Crystals that contain lutetium: minimum direct gaps from calculation

Using PBE0 as implemented in Quantum ESPRESSO 7.5, we computed the minimum direct gaps of 9 crystals that contain lutetium, and the table shows them side by side. All geometries had first been relaxed with PBEsol, a different method from the one used here. Unlike the other columns, the mean atomic mass comes straight from the formula rather than from the calculations.

```
crystal    structure  mean atomic mass (u)  minimum direct gap (eV)
LuYAl2O6       P-3m1                  41.4                    6.553
LaLuAl2O6        R32                  46.4                    7.596
Lu2Ti2O7       Fd-3m                  50.7                    4.996
LuScO3        I4/mcm                  53.6                    3.694
LuYO3         I4/mcm                  62.4                    4.823
LuTaO4         P-4m2                  70.0                    5.226
LaLuO3          P3m1                  72.4                    6.786
LaLuO3        I4/mcm                  72.4                    5.091
Lu2Hf2O7       Fd-3m                  74.4                    4.905
```

There is no obvious trend linking minimum direct gap to mean atomic mass among these crystals. Lu2Ti2O7 and LaLuO3 (I4/mcm) have nearly the same minimum direct gap, 4.996 eV and 5.091 eV, yet their mean atomic masses differ clearly: 50.7 u against 72.4 u.